Calculated volumes per atom of crystals of space group Fd-3m

This table collects the volumes per atom of 15 crystals of space group Fd-3m. The values come from PBE calculations carried out in the unnamed plane-wave code. Unlike the other columns, the mean atomic mass requires no calculation, only the formula.

| crystal | volume per atom (Å³) | mean atomic mass (u) |
|---|---|---|
| Be | 8.2 | 9.0 |
| SiO2 | 17.3 | 20.0 |
| CuO2 | 11.7 | 31.8 |
| Co | 11.5 | 58.9 |
| TiGe | 16.8 | 60.2 |
| CuGe | 15.5 | 68.1 |
| MgI | 33.0 | 75.6 |
| CuRu | 13.2 | 82.3 |
| GaMo | 15.4 | 82.8 |
| MoGe | 16.1 | 84.3 |
| BiSe4 | 28.5 | 105.0 |
| Sn4Se | 31.9 | 110.8 |
| RbIr | 24.2 | 138.8 |
| RePb | 20.0 | 196.7 |
| Au | 29.3 | 197.0 |

Where the volume per atom is larger, the mean atomic mass is mostly higher too. An exception is SiO2. With a larger volume per atom than CuRu (17.3 Å³ and 13.2 Å³), it has the lower mean atomic mass (20.0 u and 82.3 u). Another case concerns MgI and RePb. The volume per atom is larger for MgI (33.0 Å³ versus 20.0 Å³), and yet the mean atomic mass of MgI (75.6 u) is lower than that of RePb (196.7 u). Of all entries, MgI has the largest volume per atom, at 33.0 Å³. Be has the smallest, at 8.2 Å³. Averaged over the 3 crystals that contain copper, the volume per atom is 13.5 Å³. The remaining crystals average 21.0 Å³.

PBE typically overestimates volumes slightly. The densities are therefore slightly underestimated.